Mean nearest-neighbour distance and in-plane Young's modulus of sheets that contain phosphorus

The mean nearest-neighbour distance and in-plane Young's modulus given here for 6 sheets that contain phosphorus come from PBEsol calculations in Quantum ESPRESSO.

| crystal | mean nearest-neighbour distance (Å) | in-plane Young's modulus (N/m) |
|---|---|---|
| Zn2PBr | 2.3527 | 54 |
| Zn2PI | 2.3946 | 61 |
| AlBP2 | 1.9621 | 82 |
| BP | 1.8478 | 135 |
| B3P2N | 1.5916 | 164 |
| B3PN2 | 1.5367 | 209 |

In-plane Young's modulus and mean nearest-neighbour distance tend to run opposite ways: a higher in-plane Young's modulus mostly means a smaller mean nearest-neighbour distance. Against this, Zn2PI has a higher in-plane Young's modulus than Zn2PBr (61 N/m against 54 N/m) but a larger mean nearest-neighbour distance (2.3946 Å against 2.3527 Å). Zn2PI has the largest mean nearest-neighbour distance in the table (2.3946 Å), B3PN2 the smallest mean nearest-neighbour distance (1.5367 Å).